The table lists the surface energy and density of states near the Fermi level of 15 films with (10-10) faces, calculated with r2SCAN in the unnamed code.

| crystal | crystal structure | film | surface energy (J/m²) | DOS within 0.2 eV of the Fermi level (states/eV per atom) |
|---|---|---|---|---|
| InSn(10-10) | NiAs type | 8.0 Å | 0.409 | 0.57 |
| CaLi2(10-10) | P6_3/mmc | 10.6 Å | 0.534 | 0.70 |
| Ta2NbO6(10-10) | P-3m1 | 9.4 Å | 0.688 | 0.32 |
| Zn2Al7(10-10) | P-31m | 8.5 Å | 0.935 | 0.29 |
| Cu3Ge(10-10) | P6_3/mmc | 13.6 Å | 1.106 | 0.33 |
| Pd(10-10) | hcp | 14.4 Å | 1.532 | 1.66 |
| Ni2Cu7(10-10) | P-31m | 11.2 Å | 2.121 | 0.64 |
| PtRh(10-10) | R-3m | 4.7 Å | 2.141 | 1.68 |
| WMoN2(10-10) | P-3m1 | 7.3 Å | 2.174 | 0.36 |
| Nb2Al3Ni(10-10) | P6_3/mmc | 8.9 Å | 2.246 | 0.59 |
| Nb2Al3Cu(10-10) | P6_3/mmc | 13.3 Å | 2.253 | 0.43 |
| TaMo3N4(10-10) | P-3m1 | 7.4 Å | 2.293 | 0.54 |
| ZrTa2N3(10-10) | P-62m | 13.7 Å | 3.017 | 0.34 |
| Ru(10-10) | hcp | 7.0 Å | 3.173 | 1.35 |
| WB3(10-10) | R-3m | 6.0 Å | 3.678 | 0.34 |

The highest density of states near the Fermi level in the table is found for PtRh(10-10) (1.68 states/eV per atom), the lowest for Zn2Al7(10-10) (0.29 states/eV per atom). The density of states near the Fermi level and the surface energy appear to be unrelated for the crystals listed here.